The table lists formation energy, density, degree of spin polarisation near the Fermi level and net spin moment per atom for 6 crystals of space group R3m that contain nickel. I calculated all values with PBEsol in VASP.

```
crystal    formation energy (eV/atom)  density (g/cm³)  degree of spin polarisation (%)  net moment per atom (μB)
CoNi2Pd2                       0.0796             10.5                            71.75                       0.7
Al3CoNi                       -0.0467              5.0                            47.45                       0.3
V2NiPtSi2                     -0.4030              7.8                            87.69                       0.3
Co2NiPt                        0.0359             13.0                            67.52                       1.1
MnCoNi2                        0.0725              8.7                            43.08                       1.5
FeCo3Ni                        0.0289              9.2                            62.48                       1.6
```

Crystals with a higher density mostly have a higher formation energy too. V2NiPtSi2 and Al3CoNi go against this. V2NiPtSi2 has the higher density (7.8 g/cm³ against 5.0 g/cm³), yet its formation energy is lower: -0.4030 eV/atom against -0.0467 eV/atom. The density ranges from 5.0 g/cm³ for Al3CoNi to 13.0 g/cm³ for Co2NiPt.